Bulk modulus, Poisson's ratio and elastic constant C11 for a set of crystals that contain cadmium

The bulk modulus, Poisson's ratio and elastic constant C11 listed here for 8 crystals that contain cadmium are calculated values. We obtained them with MACE-MPA-0 in MACE. The mean atomic mass is included for reference. It follows from the formula and involves no calculation of the crystal.

```
crystal	bulk modulus (GPa)	Poisson's ratio	mean atomic mass (u)	C11 (GPa)
Cd2PbS3 (P-3m1)	63.65	0.324	88	93
ZnBeCdSe3 (P3m1)	55.70	0.324	71	87
CdPb2S3 (P-3m1)	56.31	0.341	104	77
MgZn2CdO4 (R3m)	106.62	0.353	41	162
MgZn4CdO6 (P3m1)	115.71	0.366	41	162
MgCdTe2 (P-3m1)	48.87	0.370	98	71
ScInCdO4 (R3m)	127.68	0.374	48	192
ZnCdCu2O4 (P4/mmm)	154.07	0.387	46	188
```

The bulk modulus ranges from 48.87 GPa for MgCdTe2 to 154.07 GPa for ZnCdCu2O4. Across the table, a higher elastic constant C11 tends to go with a higher bulk modulus. ZnBeCdSe3 and CdPb2S3 are an example where the tendency fails: the elastic constant C11 of ZnBeCdSe3 is higher (87 GPa against 77 GPa), and still its bulk modulus, 55.70 GPa, is lower than the 56.31 GPa found for CdPb2S3. Calculations of this kind do not tell us whether all of these crystals can actually be made. Some of them exist only on paper.